## Calculated elastic constant C13, shear modulus, maximum zone-centre phonon frequency without LO shift and lattice parameter a of crystals of space group P3m1 that contain carbon

Here are 8 crystals of space group P3m1 that contain carbon with their elastic constant C13, shear modulus, maximum zone-centre phonon frequency without LO shift and lattice parameter a. Every value comes from a PBE calculation run in GPAW.

```json
[
  {"crystal": "Ga2CS", "C13 (GPa)": 27, "shear modulus (GPa)": 50.79, "max. phonon at Γ, no LO shift (cm⁻¹)": 617.6, "a (Å)": 3.5372},
  {"crystal": "Si2SnC3", "C13 (GPa)": 59, "shear modulus (GPa)": 131.71, "max. phonon at Γ, no LO shift (cm⁻¹)": 866.7, "a (Å)": 3.2588},
  {"crystal": "MoSi3C4", "C13 (GPa)": 81, "shear modulus (GPa)": 140.08, "max. phonon at Γ, no LO shift (cm⁻¹)": 818.1, "a (Å)": 3.1092},
  {"crystal": "TaSiC2", "C13 (GPa)": 110, "shear modulus (GPa)": 100.38, "max. phonon at Γ, no LO shift (cm⁻¹)": 711.8, "a (Å)": 3.2379},
  {"crystal": "WSiC2", "C13 (GPa)": 121, "shear modulus (GPa)": 110.24, "max. phonon at Γ, no LO shift (cm⁻¹)": 765.7, "a (Å)": 3.1165},
  {"crystal": "HfMoC", "C13 (GPa)": 122, "shear modulus (GPa)": 58.63, "max. phonon at Γ, no LO shift (cm⁻¹)": 610.4, "a (Å)": 3.1382},
  {"crystal": "TiSiC2", "C13 (GPa)": 124, "shear modulus (GPa)": 79.84, "max. phonon at Γ, no LO shift (cm⁻¹)": 714.4, "a (Å)": 3.2163},
  {"crystal": "TaNbC", "C13 (GPa)": 129, "shear modulus (GPa)": 127.64, "max. phonon at Γ, no LO shift (cm⁻¹)": 634.0, "a (Å)": 3.1286}
]
```

No crystal in the table exceeds the maximum zone-centre phonon frequency without LO shift of Si2SnC3, at 866.7 cm⁻¹, and none falls below that of HfMoC, at 610.4 cm⁻¹. There is a clear tendency here for a higher shear modulus to come with a higher maximum zone-centre phonon frequency without LO shift. TaNbC and TiSiC2 go against this trend. TaNbC has the higher shear modulus (127.64 GPa against 79.84 GPa), yet its maximum zone-centre phonon frequency without LO shift is lower, at 634.0 cm⁻¹ against 714.4 cm⁻¹. Among the 5 crystals that contain silicon, the mean maximum zone-centre phonon frequency without LO shift is 775.3 cm⁻¹. The remaining crystals average 620.7 cm⁻¹.